### Calculated elastic constant C44, Poisson's ratio, elastic constant C12 and band gap for a set of crystals of two elements

The following table presents the elastic constant C44, Poisson's ratio, elastic constant C12 and band gap of 6 crystals of two elements, as calculated with PBE+D3(BJ) using GPAW.

```
crystal    structure  C44 (GPa)  Poisson's ratio  C12 (GPa)  band gap (eV)
ZnCl2       P4_2/nmc        9.2             0.28        1.3          3.792
MgTe     zinc blende       16.7             0.36       33.6          2.556
AlSb     zinc blende       38.1             0.27       41.4          1.235
Al2S3          P-3m1        8.6             0.27       48.3          1.002
HgTe     zinc blende       18.9             0.36       35.6          0.000
LaPb3     Cu3Au type       33.2             0.29       42.2          0.000
```

A higher elastic constant C12 is, for the most part, accompanied by a smaller band gap. A counterexample is provided by Al2S3 and HgTe. With an elastic constant C12 of 48.3 GPa, Al2S3 exceeds the 35.6 GPa of HgTe in this respect, yet its band gap is larger: 1.002 eV, as opposed to 0.000 eV for HgTe.